# Results for crystals that contain antimony: band gaps

This table contains calculated values of band gaps for 8 crystals that contain antimony. The calculations used PW91 and were carried out in FLEUR MaX-R8.1. The crystal structures were relaxed beforehand with PBEsol. The mean atomic mass is not a calculated result. It follows directly from the chemical formula.

| crystal | structure | band gap (eV) | mean atomic mass (u) |
|---|---|---|---|
| MoSb | WC type | 0.0 | 108.9 |
| CaTaSbO6 | F-43m | 3.2 | 48.8 |
| GaInSb2 | P-4m2 | 0.0 | 107.0 |
| Sr2GaSbO6 | Fm-3m | 1.1 | 46.3 |
| GeBiSbTe4 | I-4m2 | 0.0 | 130.5 |
| GaAlSb2 | P3m1 | 0.2 | 85.1 |
| Al3BSb2As2 | Pmm2 | 0.0 | 60.6 |
| Al2SbAs | P3m1 | 0.4 | 62.7 |

Crystals with a higher mean atomic mass mostly have a smaller band gap. Compare GaAlSb2 (mean atomic mass 85.1 u, band gap 0.2 eV) with Al3BSb2As2 (mean atomic mass 60.6 u, band gap 0.0 eV). Here the crystal with the higher mean atomic mass has the larger band gap.